## Point defects in crystals that contain oxygen and their calculated maximum atomic spin moment and gap between filled and empty levels

The maximum atomic spin moment and gap between filled and empty levels given below for 13 point defects in crystals that contain oxygen come from calculations with PBE in CP2K. Each structure was first relaxed with r2SCAN, and these calculations started from the result.

| crystal | crystal structure | defect | max. spin moment of an atom (μB) | gap between filled and empty levels (eV) |
|---|---|---|---|---|
| Si2N2O | Cmc2_1 | Sb-doped, cell of 30 atoms | 0.493 | 0.657 |
| NaNO2 | Imm2 | 12.5% C | 0.547 | 1.055 |
| KNbO3 | R3m | Zr-doped, cell of 35 atoms | 0.088 | 0.000 |
| Mg2SiO4 | P-3m1 | F-doped, cell of 42 atoms | 1.018 | 0.916 |
| GeSn3O8 | Pmmm | P-doped, cell of 24 atoms | 0.700 | 0.000 |
| MnMoO4 | P2/c | Li interstitial, cell of 25 atoms | 2.717 | 0.000 |
| Sr2ZnMoO6 | I4/m | Sr vacancy, cell of 29 atoms | 0.000 | 0.000 |
| Sr2NiMoO6 | I4/m | 8.33% N | 1.612 | 0.000 |
| Zr2HfTiO8 | Cmm2 | O vacancy (site 2 of 4), cell of 23 atoms | 0.000 | 0.316 |
| NbAlO4 | Pbcn | N-doped, cell of 48 atoms | 0.877 | 1.169 |
| Ta3VO10 | Pm | 10% N | 0.933 | 0.000 |
| Ta2O5 | Cmmm | N-doped, cell of 28 atoms | 0.752 | 1.189 |
| Mg6ZnO7 | C2/m | Sb-doped, cell of 42 atoms | 0.513 | 0.217 |

Sorting the crystals by gap between filled and empty levels gives no clear ordering of the maximum atomic spin moment.